The band gaps given here for 10 crystals of four elements are calculated values, obtained with LDA in GPAW 26.7.0. The crystal structures had previously been relaxed with PBEsol. No calculation is involved in the mean atomic mass, which is given by the formula of each crystal.

\begin{tabular}{lrrr}
\hline
crystal & structure & mean atomic mass (u) & band gap (eV) \\
\hline
Li2TaNbO6 & P4/m & 38.4 & 1.975 \\
InNiAuSn & P3m1 & 122.3 & 0.000 \\
In6BiSb2P3 & Cm & 102.9 & 0.000 \\
FeNiW4B4 & C2/m & 89.3 & 0.000 \\
Cs2CuBiI6 & P4/mmm & 130.0 & 0.000 \\
Al2GaIn2As5 & C2 & 72.8 & 0.553 \\
RbLiMgF4 & P4/mmm & 27.5 & 5.339 \\
HfTiPb2O6 & Fm-3m & 73.7 & 2.355 \\
La3Al2FeO9 & P4/mmm & 44.7 & 0.000 \\
Mg6Cd2Se3S5 & P3m1 & 48.0 & 1.210 \\
\hline
\end{tabular}

Crystals with a larger band gap tend to have a lower mean atomic mass. One departure is seen for HfTiPb2O6, whose band gap of 2.355 eV is larger than the 0.000 eV of La3Al2FeO9, while its mean atomic mass of 73.7 u is higher than the 44.7 u of La3Al2FeO9.